**The formation energy, mean nearest-neighbour distance, elastic constant C11 and shear modulus of crystals that contain selenium**

The table lists the formation energy, mean nearest-neighbour distance, elastic constant C11 and shear modulus of 17 crystals that contain selenium, calculated with rev-vdW-DF2 in CP2K.

| crystal | structure | formation energy (eV/atom) | mean nearest-neighbour distance (Å) | C11 (GPa) | shear modulus (GPa) |
|---|---|---|---|---|---|
| K3BaSe2I | P4/mmm | -1.43 | 3.357 | 46.20 | 10 |
| K3BaSe2Br | P4/mmm | -1.53 | 3.278 | 47.71 | 11 |
| K3BaSe2Cl | P4/mmm | -1.58 | 3.219 | 48.58 | 11 |
| InSe | R3m | -0.50 | 2.689 | 61.64 | 14 |
| ReSeS | P-6m2 | -0.25 | 2.475 | 74.43 | 20 |
| Al2TeSe | R3m | -0.60 | 2.574 | 82.29 | 17 |
| Sc2Te2Se | R-3m | -1.47 | 2.834 | 86.79 | 20 |
| Al2SeS | P-6m2 | -0.91 | 2.400 | 102.42 | 20 |
| Ge2SeS | R-3m | -0.35 | 2.776 | 116.57 | 45 |
| HfTaSe4 | P-6m2 | -1.02 | 2.651 | 134.78 | 25 |
| TaMoSe4 | P-6m2 | -0.73 | 2.580 | 163.09 | 28 |
| SiSeS | P3m1 | -0.48 | 2.395 | 175.00 | 29 |
| WMoSe4 | P-6m2 | -0.59 | 2.551 | 178.37 | 33 |
| TaMoSe2S2 | P-6m2 | -0.98 | 2.510 | 188.06 | 32 |
| La4Se3S | Pm-3m | -2.08 | 3.025 | 192.84 | 32 |
| WSeS | P-6m2 | -0.76 | 2.485 | 218.28 | 39 |
| WSeS | R3m | -0.77 | 2.465 | 219.62 | 38 |

Where the shear modulus is higher, the elastic constant C11 is usually higher too. One departure from the trend concerns Ge2SeS and TaMoSe2S2. The shear modulus is 45 GPa for Ge2SeS and 32 GPa for TaMoSe2S2, while the elastic constant C11 is 116.57 GPa and 188.06 GPa respectively, so the elastic constant C11 of Ge2SeS is lower. A mean shear modulus of 11 GPa applies to the 3 crystals that contain barium, while the rest average 28 GPa.